## Formation energy and mean nearest-neighbour distance of crystals of space group Pnma

We ran MACE-MPA-0+D3(BJ) in MACE 0.3.16 on 10 crystals of space group Pnma. What came out is the formation energy and mean nearest-neighbour distance you see in the table.

```
crystal	formation energy (eV/atom)	mean nearest-neighbour distance (Å)
BiSeCl	-0.81	2.851
Na2S	-1.17	2.743
BiClO	-1.46	2.453
SrSnO3	-2.52	2.162
LiMgN	-0.83	2.085
LuTa3O9	-3.23	1.998
YAlO3	-3.58	1.979
Al2SnO5	-2.61	1.813
Al2GeO5	-2.72	1.765
Al2SiO5	-3.16	1.687
```

The mean nearest-neighbour distance runs from 1.687 Å for Al2SiO5 up to 2.851 Å for BiSeCl. Now compare the formation energy with the mean nearest-neighbour distance. A higher formation energy mostly comes with a larger mean nearest-neighbour distance. Here's an exception. The formation energy of LiMgN, −0.83 eV/atom, is higher than the −1.46 eV/atom of BiClO. Even so, the mean nearest-neighbour distance of LiMgN is smaller: 2.085 Å, where BiClO has 2.453 Å.